The ionisation energy, electron affinity and band gap of 11 films that contain sulfur were calculated with rSCAN, using VASP 6.6.1, and are given in the table. Geometries come from an earlier relaxation with r2SCAN.

```
crystal         crystal structure    film  ionisation energy (eV)  electron affinity (eV)  band gap (eV)
SrAgSF(100)                P4/nmm   8.1 Å                     4.0                     2.8          1.247
ZrSnS4(110)                  Imma   5.1 Å                     6.3                     4.7          1.560
ZrSO(100)                  P4/nmm   9.0 Å                     6.2                     4.3          1.922
K4HfCS6(010)                 Imm2  11.3 Å                     5.1                     3.1          2.062
LaSO(110)                    Cmce  13.4 Å                     3.8                     1.7          2.066
NaBiS2(11-20)                R-3m   8.1 Å                     5.0                     2.9          2.146
Ba2S3(110)                 I4_1md   8.3 Å                     4.6                     2.2          2.424
CsLiS(11-20)             P6_3/mmc   8.5 Å                     3.8                     1.3          2.535
NaYS2(11-20)                 R-3m   7.9 Å                     5.3                     2.5          2.819
Mg3Se2S(11-20)               P3m1   4.1 Å                     6.4                     3.1          3.296
Zn2BeS3(11-20)               P3m1   7.3 Å                     6.5                     3.0          3.523
```

- For ZrSnS4(110) and Mg3Se2S(11-20), ionisation energy nearly matches (6.3 eV vs 6.4 eV), but electron affinity does not (4.7 eV vs 3.1 eV).
- Crystals with a higher ionisation energy mostly have a larger electron affinity, with some exceptions.
- One exception: the ionisation energy of Zn2BeS3(11-20) is higher than that of ZrSO(100), 6.5 eV against 6.2 eV, yet its electron affinity, 3.0 eV, is smaller than 4.3 eV.